Results for crystals of space group P6_3/mmc: densities of states near the Fermi level

The table below lists the densities of states near the Fermi level of 9 crystals of space group P6_3/mmc, which I calculated with LDA in PySCF. I used structures that had been relaxed beforehand with PBEsol. I took the mean atomic mass directly from the formula, as it did not come out of the calculations.

| crystal | DOS within 0.2 eV of the Fermi level (states/eV per atom) | mean atomic mass (u) |
|---|---|---|
| Ca2Ge | 0.092 | 50.9 |
| EuAuSb | 0.099 | 156.9 |
| TiGe | 0.262 | 60.2 |
| Ag3Au | 0.296 | 130.1 |
| BaZrTe3 | 0.418 | 122.3 |
| EuZnSb | 0.582 | 113.0 |
| TlCuO2 | 0.627 | 75.0 |
| EuPdSb | 1.092 | 126.7 |
| La2Ge | 1.371 | 116.8 |

Of all the crystals in the table, La2Ge came out with the highest density of states near the Fermi level, 1.371 states/eV per atom, while Ca2Ge came out with the lowest density of states near the Fermi level, 0.092 states/eV per atom. The mean atomic mass did not follow the density of states near the Fermi level in any clear way here.